## C-axis Drude plasma energy, c-axis phonon-limited resistivity at 300 K and volume per atom across crystals of two elements

Below are the c-axis Drude plasma energy, c-axis phonon-limited resistivity at 300 K and volume per atom of 7 crystals of two elements. None of these numbers are measured. They come from r2SCAN calculations done in the unnamed code.

\begin{tabular}{lrrrr}
\hline
crystal & structure & c-axis Drude plasma energy (eV) & c-axis phonon-limited resistivity at 300 K (μΩ cm) & volume per atom (Å³) \\
\hline
AlB2 & P6/mmm & 10.51 & 4 & 8.450 \\
NbN & NiAs type & 3.46 & 16 & 10.655 \\
Al2Cu & P-3m1 & 6.01 & 8 & 14.282 \\
PtRh & P4/mmm & 9.32 & 7 & 14.498 \\
PdPt3 & I4/mmm & 6.19 & 18 & 15.158 \\
Zr2C & CdI2 type & 2.24 & 48 & 17.455 \\
Ta2Si & CdI2 type & 3.60 & 28 & 17.515 \\
\hline
\end{tabular}

The volume per atom and the c-axis phonon-limited resistivity at 300 K broadly move together here. A larger volume per atom usually means a higher c-axis phonon-limited resistivity at 300 K, though not in every case. The trend does not hold everywhere. PtRh has a larger volume per atom than NbN (14.498 Å³ vs. 10.655 Å³), and still its c-axis phonon-limited resistivity at 300 K (7 μΩ cm) is lower than that of NbN (16 μΩ cm). The volume per atom is almost identical for Zr2C (17.455 Å³) and Ta2Si (17.515 Å³), while the c-axis phonon-limited resistivity at 300 K is quite different: 48 μΩ cm against 28 μΩ cm.